Recorded below are the longitudinal speed of sound, Poisson's ratio, shear modulus and mean nearest-neighbour distance of 19 crystals that contain tantalum. Every value was calculated with PET-MAD-S 1.6 using UPET. These results do not indicate which of the crystals can be prepared. Some of them have so far existed only on paper.

\begin{tabular}{lrrrrr}
\hline
crystal & structure & longitudinal speed of sound (km/s) & Poisson's ratio & shear modulus (GPa) & mean nearest-neighbour distance (Å) \\
\hline
TaNbVN3 & P-6m2 & 7.70 & 0.186 & 228.8 & 2.16 \\
TaNb5N6 & Cm & 7.89 & 0.205 & 213.9 & 2.22 \\
Ta2Nb2CN3 & P3m1 & 6.80 & 0.209 & 192.1 & 2.22 \\
Ta2Nb3C2N3 & Amm2 & 6.87 & 0.219 & 179.2 & 2.23 \\
Ti3TaC4 & Pm-3m & 8.08 & 0.211 & 176.4 & 2.19 \\
TiTa5C6 & C2/m & 5.93 & 0.251 & 151.3 & 2.21 \\
HfTa3C4 & Pmmm & 5.61 & 0.258 & 144.0 & 2.24 \\
TaWSi3Ge & Cm & 5.95 & 0.171 & 142.3 & 2.63 \\
TaC & rock salt & 5.54 & 0.267 & 140.9 & 2.23 \\
Ta3NbC4 & Cmmm & 5.81 & 0.268 & 136.1 & 2.22 \\
TaV2C3 & Immm & 6.74 & 0.267 & 131.0 & 2.11 \\
K2TaSbO6 & P4/mmm & 7.44 & 0.209 & 127.9 & 2.15 \\
Ta2NbSiC4 & P3m1 & 6.27 & 0.318 & 88.0 & 2.01 \\
TaNbO4 & Pmn2\_1 & 6.52 & 0.331 & 85.2 & 1.97 \\
Ta2W2Mo & Fmm2 & 4.22 & 0.302 & 83.2 & 2.74 \\
TaVW2 & Pmmm & 4.41 & 0.319 & 81.5 & 2.74 \\
TaNb3Sb2As2 & Cm & 5.16 & 0.271 & 76.4 & 2.66 \\
TaNbTe8 & P422 & 2.77 & 0.227 & 19.4 & 2.90 \\
TaCu3As2I2 & Cmm2 & 2.89 & 0.234 & 18.4 & 2.46 \\
\hline
\end{tabular}

Of the crystals in the table, Ti3TaC4 has the highest longitudinal speed of sound, at 8.08 km/s, and TaNbTe8 the lowest, at 2.77 km/s. On the whole, the longitudinal speed of sound is higher where the shear modulus is higher. A departure from this is found for TiTa5C6 and K2TaSbO6. Although the shear modulus of TiTa5C6 is higher (151.3 GPa versus 127.9 GPa), its longitudinal speed of sound is lower (5.93 km/s versus 7.44 km/s). The 4 crystals that contain nitrogen have a mean longitudinal speed of sound of 7.31 km/s, the remainder one of 5.56 km/s.